Below are 9 films that contain manganese with their density of states near the Fermi level, maximum atomic spin moment and work function. All values were calculated with WC using SIESTA. The geometries used were relaxed with PBE in advance.

```
crystal          crystal structure                    film  DOS within 0.2 eV of the Fermi level (states/eV per atom)  max. spin moment of an atom (μB)  work function (eV)
Mn2BiSb(11-20)               P-6m2                   6.3 Å                                                      0.513                              4.06                4.17
MnNi2Sn(110)               Heusler                   8.6 Å                                                      0.644                              4.11                4.30
MnCoP(010)                    Pnma                   6.9 Å                                                      0.672                              3.44                4.30
MnGeSn(100)                 P4/nmm                   6.5 Å                                                      0.673                              2.94                4.40
Mn2Fe3B5(010)                    –  7 Å, Mn at the surface                                                      0.710                              2.68                4.47
MnAlNiPd(110)                 P4mm                   8.3 Å                                                      0.453                              4.22                4.52
MnNiTe2(10-10)               P-3m1                   7.0 Å                                                      0.646                              3.98                4.61
MnFe2CoNi2(001)               P2/m                   6.1 Å                                                      0.704                              3.27                4.75
VMnO4(100)                  Pmn2_1                   7.2 Å                                                      0.194                              3.70                5.52
```

The largest maximum atomic spin moment belongs to MnAlNiPd(110) and the smallest maximum atomic spin moment to Mn2Fe3B5(010). Where the density of states near the Fermi level is higher, the maximum atomic spin moment is mostly smaller. MnNi2Sn(110) and VMnO4(100) run against this: MnNi2Sn(110) has the higher density of states near the Fermi level (0.644 states/eV per atom against 0.194 states/eV per atom), yet its maximum atomic spin moment is larger, 4.11 μB against 3.70 μB. The 4 crystals that contain nickel have a mean maximum atomic spin moment of 3.90 μB, against 3.36 μB for the others.